The following table reports calculated change in volume per atom and distance to the site's neighbours for 11 point defects in crystals that contain indium, obtained with r2SCAN in VASP.

\begin{tabular}{lrrrr}
\hline
crystal & crystal structure & defect & change in volume (\%) & mean distance to neighbours (Å) \\
\hline
InTlSe2 & I4/mcm & Zn-doped, cell of 32 atoms & -3.02 & 2.5220 \\
Al2InSbAs2 & P3m1 & 11.1\% Se & -0.83 & 2.6631 \\
GaIn2Te3 & P-3m1 & Si-doped, cell of 24 atoms & -0.42 & 2.9432 \\
InP & zinc blende & Sc-doped, cell of 32 atoms & 0.16 & 2.5596 \\
Al3InB2N6 & P1 & 5.56\% O & 0.57 & 1.6488 \\
In2B3N5 & Imm2 & 10\% C & 0.65 & 1.7027 \\
LaIn5Rh & P4/mmm & Pb-doped, cell of 28 atoms & 0.79 & 3.3701 \\
GaIn3As2P2 & R3m & Se-doped, cell of 32 atoms & 1.27 & 2.6601 \\
GaInAs2 & Cm & 25\% Ge & 1.91 & 2.5205 \\
In8Sb3As2P3 & Pm & 12.5\% Pb & 2.52 & 2.8608 \\
Sr2InPd2 & C2/c & 25\% Ag & 2.77 & 2.8587 \\
\hline
\end{tabular}

No systematic correlation between the change in volume per atom and the distance to the site's neighbours is apparent in these data. Of all entries, the change in volume per atom is largest for Sr2InPd2 with 25% Ag, at 2.77 %, and smallest for Zn-doped InTlSe2, at -3.02 %.